## Volume per atom, longitudinal speed of sound and formation energy of crystals that contain gallium

I calculated the volume per atom, longitudinal speed of sound and formation energy of 17 crystals that contain gallium with SevenNet-0 in SevenNet 0.13.0, and the table below lists the results.

```
crystal        structure  volume per atom (Å³)  longitudinal speed of sound (km/s)  formation energy (eV/atom)
AlGa2Ag3Se6           C2                25.651                                3.52                       -0.50
Ga2CuAgTeSe3          P1                25.583                                3.51                       -0.42
Ga2In2SbP3            Cm                25.565                                3.98                       -0.20
Al2GaAg3Se6           C2                25.520                                3.66                       -0.55
AlGa3Cd4As4S4        R3m                24.722                                3.97                       -0.51
Eu3GaO             Pm-3m                24.473                                3.60                       -1.37
Al5GaAs3P3          P31m                22.203                                6.13                       -0.54
Ga5AsP4            I-4m2                21.336                                5.04                       -0.41
Ga5SbP2N2            R3m                18.876                                4.06                       -0.09
Li6Ga5Cd            P3m1                15.850                                3.04                       -0.31
ScTa2GaO8             Cm                13.125                                5.01                       -2.72
Ti4Ga2FeCo5         Amm2                12.986                                5.62                       -0.45
Mg2GaIn3O8          R-3m                12.709                                6.12                       -1.95
Zn2GaNO2          Cmc2_1                12.239                                6.09                       -1.15
Mg2AlGaIn2O8          Pm                11.792                                6.60                       -2.24
GaFeCo2             Cmmm                11.788                                5.15                       -0.16
GaHO2               Pnma                 8.512                                6.83                       -1.60
```

GaHO2 has the highest longitudinal speed of sound in the table (6.83 km/s), and Li6Ga5Cd has the lowest longitudinal speed of sound (3.04 km/s). I see a tendency for the longitudinal speed of sound to be lower where the volume per atom is larger. One exception is Ga2In2SbP3: its volume per atom is larger than that of Li6Ga5Cd (25.565 Å³ against 15.850 Å³), yet its longitudinal speed of sound is higher (3.98 km/s against 3.04 km/s). I split the table: the 3 crystals that contain selenium average 3.56 km/s in longitudinal speed of sound, the remaining ones 5.09 km/s.